### Volume per atom and formation energy of crystals that contain lithium

Here we list volume per atom and formation energy for 15 crystals that contain lithium. The calculations used rev-vdW-DF2 and were run in CP2K 2026.2. The column for mean atomic mass is taken from the formula. No calculation was needed for it.

```
crystal,structure,volume per atom (Å³),mean atomic mass (u),formation energy (eV/atom)
LiPt2Ge,Heusler,14.140,117,-0.468
LiPd2Sb,Heusler,16.474,85,-0.487
Li2CdIr,F-43m,15.629,80,-0.021
Li2GaIr,F-43m,13.364,69,-0.376
Li2ZnIr,F-43m,13.366,68,-0.165
LiMgPd2,Heusler,14.765,61,-0.579
Li2InAg,F-43m,17.851,59,-0.281
LiGaSe2,I-42d,23.792,59,-0.904
Li2CdAg,F-43m,17.643,59,-0.234
Li7Pb2,Cmmm,19.358,51,-0.298
Li2TaNbS6,Pmc2_1,19.801,48,-1.211
LiIn2CuF8,C2/m,13.435,38,-2.294
Li7Sn2,Cmmm,18.222,32,-0.364
Li2Zn,R3m,17.019,26,-0.046
Li7Ge2,Cmmm,15.755,22,-0.312
```

The formation energy does not follow the volume per atom in any clear way in these data. A similar volume per atom does not mean a similar formation energy. Li2ZnIr and LiIn2CuF8 have 13.366 Å³ and 13.435 Å³, but -0.165 eV/atom and -2.294 eV/atom. The formation energy is highest for Li2CdIr and lowest for LiIn2CuF8. The values are -0.021 eV/atom and -2.294 eV/atom.